# Calculated density and minimum direct gap of crystals of four elements

I ran r2SCAN calculations in VASP 6.6.1 for 15 crystals of four elements. The table gives the resulting density and minimum direct gap for each of them.

\begin{tabular}{lrrr}
\hline
crystal & structure & density (g/cm³) & minimum direct gap (eV) \\
\hline
Cu2HgSiTe4 & Pmn2\_1 & 6.416 & 0.4 \\
CsSnIBr2 & Amm2 & 4.230 & 0.4 \\
ZrPtSn2Se8 & C2/m & 6.099 & 0.5 \\
LiIn3Sb2Te2 & P-4m2 & 5.155 & 0.6 \\
Hg2Ge2N3Cl3 & R3 & 6.681 & 0.6 \\
Cu2HgSiS4 & I-42m & 5.231 & 0.7 \\
Ga7InAs7P & Cm & 5.198 & 0.7 \\
La2ScAlS6 & P4/mmm & 4.143 & 1.6 \\
Al3GaAs2P2 & Pm & 3.485 & 1.8 \\
KLaTi2O6 & I-42m & 5.157 & 2.4 \\
TaTlPb2O6 & Fm-3m & 10.319 & 2.6 \\
Mg3Zn3Al4N8 & C2 & 4.045 & 2.7 \\
NaCdBO3 & C2/c & 4.541 & 2.7 \\
Rb2GePbO4 & C2 & 4.992 & 3.1 \\
SrZr2PbO6 & I-42m & 6.770 & 3.9 \\
\hline
\end{tabular}

In this table, density and minimum direct gap are not related in any clear way. If I take only the 3 crystals that contain lead, the mean density is 7.360 g/cm³. Without them it is 5.032 g/cm³. No crystal in the table has a density above that of TaTlPb2O6 (10.319 g/cm³) or below that of Al3GaAs2P2 (3.485 g/cm³).

Whether all of these crystals can be made is not something these calculations show. Some of them exist only on paper.